# Comparing crystals that contain arsenic by minimum direct gaps

The following table holds results for 16 crystals that contain arsenic, namely their minimum direct gaps. These were computed with PBE in GPAW with local orbitals. The calculations start from structures that were relaxed earlier with PBEsol. Unlike the other columns, the mean atomic mass needs no calculation, since it is fixed by the formula alone.

```
crystal             minimum direct gap (eV)  mean atomic mass (u)
Ga3SbAs2 (Imm2)                       0.159                  80.1
GaAlAs2 (P2/m)                        0.269                  61.6
Ga2In2AsP3 (Pm)                       0.322                  67.1
CaCd2As2 (P-3m1)                      0.372                  82.9
CaZn2As2 (P-3m1)                      0.529                  64.1
Al2Ga2SbAs3 (Fmm2)                    0.758                  67.5
Al2In2AsP3 (Pm)                       1.131                  56.4
Ga2AsP (Pmn2_1)                       1.162                  61.3
Al2GaAs3 (Imm2)                       1.451                  58.1
LiBeAs (P4/nmm)                       1.462                  30.3
Al2Ga2AsP3 (Pm)                       1.468                  45.2
Ga4AsP3 (P-4m2)                       1.517                  55.8
Al2GaAsP2 (Imm2)                      1.613                  43.4
Al3Ga2As2P3 (Cm)                      1.804                  46.3
AgAsF4 (Cmmm)                         1.836                  43.1
Al2AsP (P3m1)                         1.961                  40.0
```

The minimum direct gap mostly runs against the mean atomic mass, so that a higher mean atomic mass tends to come with a smaller minimum direct gap. LiBeAs and Al3Ga2As2P3 are one counterexample. The mean atomic mass of Al3Ga2As2P3 (46.3 u) is higher than that of LiBeAs (30.3 u), but the minimum direct gap of Al3Ga2As2P3 (1.804 eV) is larger than that of LiBeAs (1.462 eV).

The largest minimum direct gap in the table belongs to Al2AsP (1.961 eV), and the smallest to Ga3SbAs2 (0.159 eV). A similar mean atomic mass does not mean a similar minimum direct gap here. The mean atomic mass is 61.6 u for GaAlAs2 and 61.3 u for Ga2AsP, while the minimum direct gap is 0.269 eV and 1.162 eV.